## Fermi velocity, density of states near the Fermi level and mean nearest-neighbour distance of crystals of space group R-3m

The table below lists the Fermi velocity, density of states near the Fermi level and mean nearest-neighbour distance of 7 crystals of space group R-3m, calculated with AM05 in VASP. The mean atomic mass column needs no calculation, since it is fixed by the formula of each crystal.

| crystal | mean Fermi velocity (×10⁵ m/s) | DOS within 0.2 eV of the Fermi level (states/eV per atom) | mean atomic mass (u) | mean nearest-neighbour distance (Å) |
|---|---|---|---|---|
| TiWC2 | 6.0 | 0.31 | 64 | 2.1492 |
| Cd2SeS | 3.1 | 0.23 | 84 | 2.7497 |
| PdRuO2 | 3.4 | 0.72 | 60 | 2.0128 |
| AlPd | 9.7 | 0.27 | 67 | 2.6141 |
| ZrWC2 | 6.0 | 0.28 | 75 | 2.2136 |
| GaInP2 | 7.0 | 0.53 | 62 | 2.5950 |
| HfWC2 | 6.3 | 0.27 | 97 | 2.2059 |

Where the density of states near the Fermi level is higher, the mean atomic mass is usually lower. The trend has exceptions. ZrWC2 has a higher density of states near the Fermi level than AlPd (0.28 states/eV per atom against 0.27 states/eV per atom), yet its mean atomic mass, 75 u, is higher than that of AlPd, 67 u. Replacing one element by the member below it in the same group lowers the density of states near the Fermi level at every step: TiWC2 0.31 states/eV per atom, ZrWC2 0.28 states/eV per atom, HfWC2 0.27 states/eV per atom.